Calculated maximum zone-centre phonon frequency without LO shift, formation energy, minimum optical phonon frequency and mean nearest-neighbour distance of crystals that contain germanium

Calculations with PBEsol, carried out in GPAW, yielded the maximum zone-centre phonon frequency without LO shift, formation energy, minimum optical phonon frequency and mean nearest-neighbour distance of the 7 crystals that contain germanium shown in the table.

\begin{tabular}{lrrrr}
\hline
crystal & max. phonon at Γ, no LO shift (cm⁻¹) & formation energy (eV/atom) & min. optical phonon at Γ (cm⁻¹) & mean nearest-neighbour distance (Å) \\
\hline
Ge7C (P3m1) & 613.6 & 0.3475 & 48.20 & 2.29 \\
SiGe7 (P3m1) & 392.4 & 0.0154 & 48.70 & 2.44 \\
GeS2 (I-42d) & 401.8 & -0.3467 & 88.92 & 2.24 \\
SiGe2 (P3m1) & 401.6 & 0.0205 & 60.60 & 2.41 \\
Ru4Si3Ge (R3) & 437.4 & -0.5833 & 147.81 & 2.40 \\
Si7Ge8Sn (P-4m2) & 402.5 & 0.0477 & 42.84 & 2.42 \\
Ge3Te2Se (I4/mmm) & 123.0 & -0.1267 & -95.95 & 2.84 \\
\hline
\end{tabular}

The mean nearest-neighbour distance ranges from 2.24 Å for GeS2 to 2.84 Å for Ge3Te2Se. A general tendency is observed for the maximum zone-centre phonon frequency without LO shift to fall as the mean nearest-neighbour distance rises. The tendency is not followed by Ru4Si3Ge and GeS2. Although the mean nearest-neighbour distance of Ru4Si3Ge is larger (2.40 Å against 2.24 Å), its maximum zone-centre phonon frequency without LO shift is higher than that of GeS2 (437.4 cm⁻¹ against 401.8 cm⁻¹). By convention, imaginary phonon frequencies are given as negative numbers in the table. A structure with such frequencies is not stable in the form considered.